The table collects PBEsol results from VASP 6.6.1 for the formation energy and density of states near the Fermi level of 14 crystals that contain copper. We take the mean atomic mass from the formula, so it does not depend on the calculations.

```
crystal,structure,mean atomic mass (u),formation energy (eV/atom),DOS within 0.2 eV of the Fermi level (states/eV per atom)
CuHg3,I4/mmm,166.33,0.191,0.32
Cu3AgPt2,Amm2,114.78,-0.039,0.37
In3Cu,C2/m,102.00,0.086,0.37
CuAg2Sn,Pmm2,99.50,0.012,0.26
MgCuBi,P4/nmm,98.94,-0.085,0.20
NbAlCuPt,F-43m,94.63,-0.434,0.60
Zn4Cu2AuRh,Pmmm,86.06,-0.212,0.34
NiCu3Ru,I4mm,70.08,0.168,1.00
Al3NiCuPt,P4mm,66.38,-0.619,0.30
Cu2PdPtO4,P2/m,61.57,-0.518,0.75
Al2Co3Cu3,Fmmm,52.68,-0.179,0.90
Al5Cu4Ag,Cm,49.70,-0.178,0.22
Li4In2CoCu,R3m,47.48,-0.116,0.53
CoCuSi2,Pmc2_1,44.66,-0.330,0.30
```

The highest density of states near the Fermi level belongs to NiCu3Ru, with 1.00 states/eV per atom. At the other end, the density of states near the Fermi level of MgCuBi is lowest, with 0.20 states/eV per atom. We find no clear connection between the mean atomic mass and the density of states near the Fermi level of these crystals.